The table lists the mean nearest-neighbour distance and elastic constant C33 of 9 crystals of space group P-3m1, calculated with PET-OMat-S in UPET.

```
crystal    mean nearest-neighbour distance (Å)  C33 (GPa)
In4Cu7Au                                2.6408      127.6
Au3Pd4Sn2                               2.7135      140.9
NiPt2Si6                                2.4228      160.4
Nb2BiAsS4                               2.5486      225.1
Hf2VO6                                  2.1273      327.4
NbMnP2                                  2.4079      349.8
Sc5NiN6                                 2.2087      358.4
HfTaVC3                                 2.1926      481.9
NbMo5N6                                 2.1785      753.6
```

A higher elastic constant C33 mostly goes with a smaller mean nearest-neighbour distance. The trend does not hold for Sc5NiN6 and Hf2VO6. Although the elastic constant C33 of Sc5NiN6 is higher (358.4 GPa versus 327.4 GPa), its mean nearest-neighbour distance, 2.2087 Å, is larger than that of Hf2VO6, 2.1273 Å. Averaged over the 3 crystals that contain niobium, the elastic constant C33 is 442.8 GPa. The remaining crystals average 266.1 GPa. The elastic constant C33 spans from 127.6 GPa for In4Cu7Au to 753.6 GPa for NbMo5N6.